The density and volume per atom of crystals of space group P-3m1

This table gives calculated density and volume per atom for 10 crystals of space group P-3m1. The method is PBEsol, and the program is VASP.

```
crystal       density (g/cm³)  volume per atom (Å³)
LaCd2Ge2                6.994                24.171
Cd3Ag2Au3Pd4           13.108                16.570
Cu2Pd                  10.266                12.590
HfNb2N3                10.454                10.757
Ba8S7O                  4.675                29.727
Ag5Pt                  12.542                16.206
YGa2N3                  6.779                11.038
TaNb2P3                 8.049                15.806
CuAu2Sn3               10.683                21.078
MnPd9Pt2               13.353                14.538
```

Knowing the density of a crystal here says little about its volume per atom. Density follows from two quantities: the mean atomic mass and the volume per atom. Their ratio, in u per Å³, becomes g/cm³ after multiplication by 1.6605.